Below are 6 crystals that contain iridium. The maximum zone-centre phonon frequency without LO shift and volume per atom in the table come from LDA calculations run in GPAW.

```
crystal   structure  max. phonon at Γ, no LO shift (cm⁻¹)  volume per atom (Å³)
LiAl2Ir     Heusler                                 448.7                13.177
V3Ir          Pm-3n                                 337.2                12.915
TaMnAlIr      F-43m                                 315.9                13.568
AlIr      CsCl type                                 295.4                13.107
YIr       CsCl type                                 150.4                18.843
LuIr      CsCl type                                 134.1                17.678
```

The volume per atom and the maximum zone-centre phonon frequency without LO shift tend to move in opposite directions in this table. An exception to this is LiAl2Ir compared with V3Ir. Its volume per atom is larger (13.177 Å³ against 12.915 Å³), and still its maximum zone-centre phonon frequency without LO shift (448.7 cm⁻¹) is higher than that of V3Ir (337.2 cm⁻¹).